**Table of Fermi velocity and density of states near the Fermi level for crystals of space group R-3m**

For 8 crystals of space group R-3m, the table gives Fermi velocity and density of states near the Fermi level as calculated with r2SCAN+D3(BJ) in VASP. Mean atomic masses are taken from the formulas, not from the calculations.

\begin{tabular}{lrrr}
\hline
crystal & mean Fermi velocity (×10⁵ m/s) & mean atomic mass (u) & DOS within 0.2 eV of the Fermi level (states/eV per atom) \\
\hline
Sr2N & 5.061 & 63 & 0.29 \\
TaSe2 & 5.040 & 113 & 0.53 \\
SnTe2 & 5.002 & 125 & 0.53 \\
Mo2N & 4.109 & 69 & 0.53 \\
LaCl & 0.973 & 87 & 1.62 \\
MgGeSb2 & 7.728 & 85 & 0.52 \\
ScCl & 1.114 & 40 & 1.62 \\
Ba2P & 3.800 & 102 & 0.48 \\
\hline
\end{tabular}

In most cases, the crystals with the higher Fermi velocity have the lower density of states near the Fermi level. One exception is TaSe2. Its Fermi velocity is higher than that of Ba2P, 5.040 ×10⁵ m/s against 3.800 ×10⁵ m/s, but its density of states near the Fermi level is higher, 0.53 states/eV per atom against 0.48 states/eV per atom.